## Minimum direct gap, electron affinity and ionisation energy of selected films that contain tellurium

The minimum direct gap, electron affinity and ionisation energy of 9 films that contain tellurium were calculated with PBE, using GPAW, and are collected in the table. All structures were first relaxed using PBEsol.

```
crystal           crystal structure                    film  minimum direct gap (eV)  electron affinity (eV)  ionisation energy (eV)
HgTe(110)               zinc blende                  13.8 Å                     0.36                     4.4                    4.81
SnPbTeSe(11-20)                 R3m                   8.8 Å                     0.81                     3.8                    4.56
InAuTe2(11-20)                  R3m                   4.5 Å                     1.43                     3.7                    5.10
Bi3SbTe3S3(010)                  Cm                   6.3 Å                     1.06                     3.9                    4.77
Hg2TeS(11-20)                  P3m1                   4.4 Å                     1.74                     3.5                    5.21
CdTe(10-10)                wurtzite                   7.9 Å                     1.51                     3.7                    5.26
Ta3In3Te4O8(001)                  –  8 Å, Te at the surface                     0.69                     4.5                    4.72
Te8Se(100)                       C2                  11.1 Å                     0.60                     4.2                    4.75
LiScTe2(11-20)                  R3m                   9.2 Å                     0.83                     3.8                    4.66
```

The minimum direct gap tends to fall as the electron affinity rises. Compare Bi3SbTe3S3(010) with SnPbTeSe(11-20): the electron affinity is 3.9 eV and 3.8 eV respectively, so Bi3SbTe3S3(010) has the larger electron affinity, yet its minimum direct gap is larger (1.06 eV against 0.81 eV). The largest electron affinity belongs to Ta3In3Te4O8(001) (4.5 eV) and the smallest to Hg2TeS(11-20) (3.5 eV).